# Calculated Young's modulus and maximum zone-centre phonon frequency without LO shift of crystals of space group P-1 that contain oxygen

This table gives calculated Young's modulus and maximum zone-centre phonon frequency without LO shift for 8 crystals of space group P-1 that contain oxygen. The calculations used MACE-MPA-0+D3(BJ) and were run in MACE. Such calculations leave open whether all the crystals listed can be made, and some exist only as theoretical structures.

| crystal | Young's modulus (GPa) | max. phonon at Γ, no LO shift (cm⁻¹) |
|---|---|---|
| H5SeC9ClO | 14.8 | 3139.19 |
| KBH8O7 | 16.9 | 3605.08 |
| In2Ge4O11 | 59.4 | 917.72 |
| Ga2Ge4O11 | 67.6 | 918.72 |
| Al2Ge4O11 | 72.9 | 1026.35 |
| NbAsO4 | 93.2 | 846.57 |
| In8SiGeO16 | 109.2 | 751.72 |
| Ga8GeSnO16 | 176.5 | 741.66 |

Values of the maximum zone-centre phonon frequency without LO shift extend from 3605.08 cm⁻¹ in the case of KBH8O7 to 741.66 cm⁻¹ in the case of Ga8GeSnO16. Crystals with a higher maximum zone-centre phonon frequency without LO shift generally have a lower Young's modulus. Compared with In2Ge4O11, Al2Ge4O11 has a higher maximum zone-centre phonon frequency without LO shift (1026.35 cm⁻¹ versus 917.72 cm⁻¹) but a higher Young's modulus (72.9 GPa versus 59.4 GPa), contrary to the general pattern. A similar maximum zone-centre phonon frequency without LO shift, 751.72 cm⁻¹ for In8SiGeO16 and 741.66 cm⁻¹ for Ga8GeSnO16, does not imply a similar Young's modulus here, since the values are 109.2 GPa and 176.5 GPa.